## Results for sheets that contain bromine: layer spacing and maximum atomic spin moment

The table lists layer spacing and maximum atomic spin moment for 12 sheets that contain bromine, calculated with rev-vdW-DF2 in VASP.

| crystal | form | layer spacing (Å) | max. spin moment of an atom (μB) |
|---|---|---|---|
| CrAsBr | 2 layers | 5.754 | 2.45 |
| Cr2Br3Cl3 | 2 layers | 5.936 | 2.88 |
| CoNiBr4 | 2 layers | 6.090 | 2.37 |
| CrBr3 | 2 layers | 6.101 | 2.90 |
| FeBr3 | 2 layers | 6.124 | 3.73 |
| CdNi2Br6 | 2 layers | 6.197 | 1.35 |
| MnZnBr4 | 2 layers | 6.235 | 4.39 |
| FeBr2 | turned 180°, Br over a deeper Br | 6.262 | 3.45 |
| NiIBr | 2 layers | 6.295 | 1.26 |
| CoBr2 | parallel, Br over Br | 6.640 | 2.42 |
| Cr3CoS4Br4 | 2 layers | 7.988 | 2.81 |
| CrBrO | 2 layers | 8.265 | 2.84 |

The layer spacing and the maximum atomic spin moment show no clear relation in this table. The layer spacing ranges from 5.754 Å for CrAsBr to 8.265 Å for CrBrO. FeBr3 (layer spacing 6.124 Å, maximum atomic spin moment 3.73 μB) and CdNi2Br6 (layer spacing 6.197 Å, maximum atomic spin moment 1.35 μB) match in layer spacing but not in maximum atomic spin moment.